The table lists the mean nearest-neighbour distance and surface energy of 9 films with (110) faces. All values were calculated with PET-OMat-S in UPET.

```
crystal	crystal structure	film	mean nearest-neighbour distance (Å)	surface energy (J/m²)
HfCoSi(110)	half-Heusler	4.1 Å	2.3062	1.642
MnFe2Si(110)	Heusler	7.8 Å	2.3928	2.241
FeCoNi2(110)	Pmmm	4.0 Å	2.4079	2.050
V2W3(110)	C2/m	8.2 Å	2.5342	3.165
FeCoPd2(110)	Pmmm	8.7 Å	2.5389	1.558
Fe2PdPt(110)	Pmmm	6.6 Å	2.6258	1.695
NiAu(110)	P4/mmm	10.4 Å	2.6324	1.376
LaMgSi(110)	I4_1md	7.7 Å	2.7570	0.869
In4Au(110)	Ccce	11.3 Å	2.8464	0.437
```

The table shows an inverse link. A larger mean nearest-neighbour distance mostly comes with a lower surface energy. V2W3(110) and HfCoSi(110) go against this tendency. The mean nearest-neighbour distance of V2W3(110) is larger, 2.5342 Å against 2.3062 Å. Yet its surface energy is higher, 3.165 J/m² against 1.642 J/m². The surface energy of V2W3(110) is 3.165 J/m², the highest in the table. The surface energy of In4Au(110) is 0.437 J/m², the lowest.